Computed mean nearest-neighbour distance, minimum optical phonon frequency and density for crystals that contain nickel

For 11 crystals that contain nickel, the mean nearest-neighbour distance, minimum optical phonon frequency and density were computed with EAM in LAMMPS 22 Jul 2025, and the results appear in the table.

```
crystal       structure  mean nearest-neighbour distance (Å)  min. optical phonon at Γ (cm⁻¹)  density (g/cm³)
CoNi2Cu            P2/m                                2.505                            132.3            8.916
NiPd3        Cu3Au type                                2.705                            135.4           11.205
Ni2CuPt12          I4/m                                2.681                             82.8           19.762
NiCu2Ag             R3m                                2.570                             53.6            9.135
NiPt3        Cu3Au type                                2.697                            105.8           19.268
Fe4Co5Ni           Cmmm                                2.445                            -47.0            8.472
Fe2Ni2PdPt3        Pmm2                                2.569                             85.7           14.942
Al2Ni3Pt3          Pmmm                                2.640                             81.4           12.607
FeCo2Ni4Cu         Pmm2                                2.499                            148.0            8.781
Fe3Ni5Pt4          Amm2                                2.507                             47.7           14.354
FeCoNi2            Pmmm                                2.491                            105.3            8.671
```

Among these crystals, Ni2CuPt12 had the highest density, at 19.762 g/cm³, and Fe4Co5Ni the lowest, at 8.472 g/cm³. Broadly, the crystals with the larger mean nearest-neighbour distances were also those with the higher densities.

One exception was NiPd3 compared with Fe2Ni2PdPt3. Its mean nearest-neighbour distance was larger, at 2.705 Å versus 2.569 Å, but its density, at 11.205 g/cm³, was lower than the 14.942 g/cm³ of Fe2Ni2PdPt3. Similar mean nearest-neighbour distances did not mean similar densities: FeCo2Ni4Cu and Fe3Ni5Pt4 had 2.499 Å and 2.507 Å, but 8.781 g/cm³ and 14.354 g/cm³.

The phonon table followed the usual practice of writing imaginary frequencies as negative numbers. Wherever one appeared, it indicated that the structure was not stable in this form.